Calculated distance to the site's neighbours, change in volume per atom and substitution energy for sodium-doped crystals

r2SCAN+SOC calculations in the unnamed code supply the distance to the site's neighbours, change in volume per atom and substitution energy for the 6 sodium-doped crystals of this table.

```
crystal	crystal structure	defect	mean distance to neighbours (Å)	change in volume (%)	substitution energy (eV)
Cu2HgSnTe4	I-42m	Na-doped, cell of 32 atoms	2.927	0.5	-0.94
Au	fcc	Na-doped, cell of 27 atoms	2.895	0.0	-0.84
KNbO3	Amm2	Na-doped, cell of 30 atoms	2.838	-0.7	0.32
HfC	rock salt	Na-doped, cell of 32 atoms	2.432	0.7	7.23
Sc2C	CdI2 type	Na-doped, cell of 27 atoms	2.570	1.3	2.37
Cu2ZnSnS4	I-4	Na-doped, cell of 32 atoms	2.572	2.7	-1.12
```

The distance to the site's neighbours mostly falls as the substitution energy rises across the table. Na-doped Au runs against this: its substitution energy is higher than that of Na-doped Cu2ZnSnS4 (-0.84 eV against -1.12 eV), yet its distance to the site's neighbours is larger (2.895 Å against 2.572 Å). Na-doped Cu2HgSnTe4 has the largest distance to the site's neighbours in the table (2.927 Å). The smallest belongs to Na-doped HfC (2.432 Å).

Defect energies are given for neutral defects, with atoms exchanged with the pure elements.